Crystals of space group P4_32_12, calculated density and band gap

This page collects calculated density and band gap for 7 crystals of space group P4_32_12. The calculations were carried out in GPAW at the PBEsol level.

```
crystal	density (g/cm³)	band gap (eV)
C	3.6	4.90
GeO2	3.9	3.20
ZnP2	3.6	1.32
HgP2	6.4	1.14
Ba3Sn2	5.6	0.41
Ba3Ge2	5.6	0.37
Ba3Pb2	6.9	0.24
```

A tendency can be seen for the band gap to be smaller in crystals whose density is higher. HgP2 and Ba3Ge2 go against this. Although the density of HgP2 (6.4 g/cm³) is higher than that of Ba3Ge2 (5.6 g/cm³), a larger band gap is obtained for HgP2: 1.14 eV against 0.37 eV. The mean density is 6.0 g/cm³ for the 3 crystals that contain barium and 4.4 g/cm³ for all others.